Below are MACE-MPA-0 values of volume per atom and maximum zone-centre phonon frequency without LO shift for 9 crystals that contain phosphorus, all calculated with MACE.

| crystal | volume per atom (Å³) | max. phonon at Γ, no LO shift (cm⁻¹) |
|---|---|---|
| RuPC (Pmm2) | 11.341 | 517 |
| Fe3PO7 (R3m) | 12.339 | 928 |
| FeIrP (Amm2) | 12.799 | 409 |
| Ni2GeP (P-6m2) | 13.443 | 316 |
| TiP (P6_3/mmc) | 15.412 | 350 |
| MoP2 (Pa-3) | 18.135 | 315 |
| Zn4P2S (P4/mmm) | 18.227 | 253 |
| NaMg4As2P (P4/mmm) | 24.239 | 291 |
| GaSbAsP (R3m) | 28.096 | 299 |

RuPC sits at the bottom of the volume per atom range with 11.341 Å³, and GaSbAsP at the top with 28.096 Å³. The volume per atom is usually smaller where the maximum zone-centre phonon frequency without LO shift is higher. The trend does not hold for GaSbAsP and Zn4P2S, among others: GaSbAsP has the higher maximum zone-centre phonon frequency without LO shift of the two (299 cm⁻¹ against 253 cm⁻¹) but a larger volume per atom (28.096 Å³ against 18.227 Å³).